# Calculated formation energy and volume per atom of crystals that contain nitrogen

We calculated the formation energy and volume per atom of 11 crystals that contain nitrogen with PBEsol, using CP2K, and the results are collected in the following table. The mean atomic mass is not a calculated quantity but follows directly from the chemical formula.

| crystal | formation energy (eV/atom) | volume per atom (Å³) | mean atomic mass (u) |
|---|---|---|---|
| TiV2N3 (I4/mmm) | -1.506 | 8.8 | 32 |
| ScGaN2 (P4/mmm) | -1.091 | 10.5 | 36 |
| Ta2NbN3 (R32) | -1.465 | 10.6 | 83 |
| ZrMo2CN2 (I4/mmm) | -0.585 | 10.9 | 54 |
| Hf2Si3GeN8 (Pm) | -1.091 | 12.6 | 45 |
| HfTiN2 (R3m) | -1.610 | 13.1 | 64 |
| Ti3N (P6_322) | -1.095 | 13.5 | 39 |
| ZrWN (P4/nmm) | -0.366 | 14.1 | 96 |
| Hf3AlN (Cmcm) | -1.101 | 16.4 | 115 |
| VPbSbN (P3m1) | -0.257 | 20.3 | 98 |
| SnPbSbN (P3m1) | 0.178 | 24.2 | 115 |

The volume per atom is largest for SnPbSbN (24.2 Å³) and smallest for TiV2N3 (8.8 Å³). In general, a higher mean atomic mass is accompanied by a larger volume per atom. Not all crystals follow this pattern. The mean atomic mass is higher for Ta2NbN3 (83 u) than for Ti3N (39 u), whereas the volume per atom of Ta2NbN3 (10.6 Å³) is smaller than that of Ti3N (13.5 Å³).